Band gap on the k-point mesh, volume per atom and maximum atomic spin moment computed for a set of crystals of space group Cccm

Using PBE+U in VASP 6.6.1, we computed the band gap on the k-point mesh, volume per atom and maximum atomic spin moment of 17 crystals of space group Cccm. The table summarizes these results. Gaps under 0.1 eV are given as zero.

```
crystal      gap on the k-point mesh (eV)  volume per atom (Å³)  max. spin moment of an atom (μB)
KNaNiO2                              1.61                 15.33                              1.76
CsTlCoO2                             0.00                 20.25                              2.60
EuAl2Se4                             2.54                 27.34                              6.74
LiNi2SnF9                            2.64                 11.66                              1.84
EuGa2Se4                             1.41                 27.63                              6.74
Eu3Hf2S7                             0.40                 25.22                              6.74
BaFeBO4                              3.23                 17.10                              4.18
RbK3Ni2O4                            1.21                 18.32                              1.74
KFeAgO2                              0.16                 17.07                              4.04
CsNaMnO2                             1.79                 18.24                              4.48
RbNiAgO2                             0.00                 16.74                              1.76
EuAl2S4                              2.91                 23.80                              6.74
RbLiNiO2                             2.45                 14.21                              1.74
RbCoAgO2                             0.17                 16.76                              2.59
RbTlNiO2                             0.00                 19.41                              1.78
KNaCoO2                              1.36                 15.37                              2.58
BaEu2Zr2Te7                          0.00                 36.73                              6.75
```

With maximum atomic spin moments of 6.74 μB and 6.75 μB, Eu3Hf2S7 and BaEu2Zr2Te7 are almost equal in maximum atomic spin moment. Their volumes per atom, 25.22 Å³ and 36.73 Å³, are well apart. A larger maximum atomic spin moment usually goes with a larger volume per atom in this set. KNaCoO2 and RbK3Ni2O4 form an exception. KNaCoO2 leads in maximum atomic spin moment, with 2.58 μB against 1.74 μB. Its volume per atom is smaller nonetheless, with 15.37 Å³ against 18.32 Å³.